### Crystals that contain lead, band gaps

Calculated with RS-DDH in VASP 6.6.1, the band gaps of 7 crystals that contain lead are listed here. Before these calculations, all structures had been relaxed with r2SCAN. Unlike the other columns, mean atomic mass is taken from the formula, not calculated.

```
crystal           structure  mean atomic mass (u)  band gap (eV)
NbRhPb         half-Heusler                134.34            1.0
HfPbO3     cubic perovskite                 86.74            3.6
SnPbO3     cubic perovskite                 74.78            3.1
PbZrO3     cubic perovskite                 69.28            3.5
PbTiO3                 P4mm                 60.61            3.0
PbTiO3     cubic perovskite                 60.61            2.6
Ti2SnPbO6              I4mm                 51.76            2.3
```

Band gap and mean atomic mass show no clear relation in this table. The band gap is largest for HfPbO3 and smallest for NbRhPb.